Below are B3LYP values of distance to the site's neighbours and gap between filled and empty levels for 11 point defects in crystals that contain oxygen, obtained with the unnamed plane-wave code.

```
crystal,crystal structure,defect,mean distance to neighbours (Å),gap between filled and empty levels (eV)
Ca3SnO,Pm-3m,"Ge-doped, cell of 40 atoms",3.395,0.88
Ca3SiO,Imma,25% S,2.684,1.69
Sr2GeO4,Ama2,"Ba-doped, cell of 28 atoms",2.575,5.26
SrTiO3,I4/mcm,"Se-doped, cell of 40 atoms",2.369,3.21
SrSc2O4,Cmcm,"Pb-doped, cell of 42 atoms",2.351,1.31
Al4Bi2O9,Pbam,"S-doped, cell of 30 atoms",2.316,4.04
MgGeO3,R-3,"Au-doped, cell of 40 atoms",2.290,0.00
TiO2,Pnma,"In-doped, cell of 24 atoms",2.148,1.75
SnO2,Pa-3,"Mn-doped, cell of 48 atoms",1.966,2.81
GaInO3,P6_3/mmc,7.14% Al,1.887,3.43
In2Ge2O7,Fd-3m,"Si-doped, cell of 44 atoms",1.807,3.13
```

Here the gap between filled and empty levels does not follow the distance to the site's neighbours in any evident way.